### Basal-plane lattice thermal conductivity at 300 K and lattice parameter a across crystals of space group P3m1 that contain arsenic

We worked through 16 crystals of space group P3m1 that contain arsenic in the unnamed code, computing the basal-plane lattice thermal conductivity at 300 K and lattice parameter a of each with r2SCAN, and the results went into the table below.

| crystal | basal-plane lattice thermal conductivity at 300 K (W/(m K)) | a (Å) |
|---|---|---|
| Al2Ga4Sb3As3 | 28.2 | 4.1778 |
| Ga6SbAs3P2 | 28.0 | 3.9969 |
| AlGaIn4As6 | 17.6 | 4.2041 |
| AlIn5Sb3As3 | 10.2 | 4.4284 |
| Ga6As5P | 35.9 | 3.9678 |
| Al6As5P | 67.1 | 3.9817 |
| AlGa5As2P4 | 33.1 | 3.9036 |
| Ga6Sb2AsP3 | 24.4 | 4.0429 |
| Al5InAs6 | 41.5 | 4.0527 |
| Ga2InSbAs2 | 12.1 | 4.2273 |
| Ga2SbAs | 21.3 | 4.1620 |
| AlIn2AsP2 | 38.5 | 4.1165 |
| Ga6SbAs4P | 27.8 | 4.0233 |
| Ga2In4As3P3 | 19.4 | 4.1421 |
| AlIn5As2P4 | 16.4 | 4.1578 |
| In6As5P | 25.4 | 4.2955 |

Of all the crystals, Al6As5P had the highest basal-plane lattice thermal conductivity at 300 K, 67.1 W/(m K), and AlIn5Sb3As3 had the lowest basal-plane lattice thermal conductivity at 300 K, 10.2 W/(m K). As a tendency rather than a strict rule, the crystals with the larger lattice parameters a had the lower basal-plane lattice thermal conductivities at 300 K. In6As5P and AlIn5As2P4 were among the cases that broke the trend. With 4.2955 Å, In6As5P had a lattice parameter a that was larger than the 4.1578 Å of AlIn5As2P4, and still its basal-plane lattice thermal conductivity at 300 K of 25.4 W/(m K) was higher than the 16.4 W/(m K) of AlIn5As2P4. We saw the same thing again with Al2Ga4Sb3As3 and Ga6Sb2AsP3. Of the two, Al2Ga4Sb3As3 had the larger lattice parameter a (4.1778 Å versus 4.0429 Å), and still it had the higher basal-plane lattice thermal conductivity at 300 K, 28.2 W/(m K) versus 24.4 W/(m K). Swapping one element for the next one down its group, as in Al6As5P 67.1 W/(m K), Ga6As5P 35.9 W/(m K), In6As5P 25.4 W/(m K), lowered the basal-plane lattice thermal conductivity at 300 K at each step.